Here we have 14 crystals that contain phosphorus, and for each one the table lists the longitudinal speed of sound, Debye temperature and elastic constant C11, which we calculated with MACE-MPA-0 in MACE 0.3.16.

| crystal | longitudinal speed of sound (km/s) | elastic Debye temperature (K) | C11 (GPa) |
|---|---|---|---|
| WP (WC type) | 6.3 | 446.4 | 422.60 |
| YOs4P12 (Im-3) | 6.6 | 492.7 | 371.58 |
| TiNbPC (P4/mmm) | 7.8 | 622.3 | 367.59 |
| TaSiP (P4/nmm) | 5.6 | 435.0 | 253.73 |
| GaNi5P (P4/mmm) | 5.8 | 440.1 | 243.42 |
| AlGa2P3 (P3m1) | 6.4 | 420.4 | 149.60 |
| AlGaIn2P4 (P-42m) | 5.8 | 359.7 | 115.67 |
| Cu4PbP10 (R3m) | 5.0 | 303.1 | 113.61 |
| ZnGeP2 (P-4m2) | 5.3 | 341.9 | 111.85 |
| LaLuBiP (R3m) | 3.8 | 226.1 | 108.72 |
| In5AsP4 (R3m) | 4.6 | 263.7 | 107.91 |
| In2BAsP2 (I-4m2) | 4.3 | 223.2 | 94.95 |
| NiPO4 (P3_121) | 4.1 | 327.8 | 48.52 |
| Al4As3PO16 (I-4) | 4.4 | 353.2 | 42.29 |

Among these crystals, TiNbPC has the highest Debye temperature, 622.3 K, while In2BAsP2 has the lowest, 223.2 K. There's a tendency here. Where the longitudinal speed of sound is higher, the Debye temperature is usually higher as well. Against the trend, AlGa2P3 has a higher longitudinal speed of sound than GaNi5P, 6.4 km/s against 5.8 km/s, and a Debye temperature that is lower, 420.4 K against 440.1 K.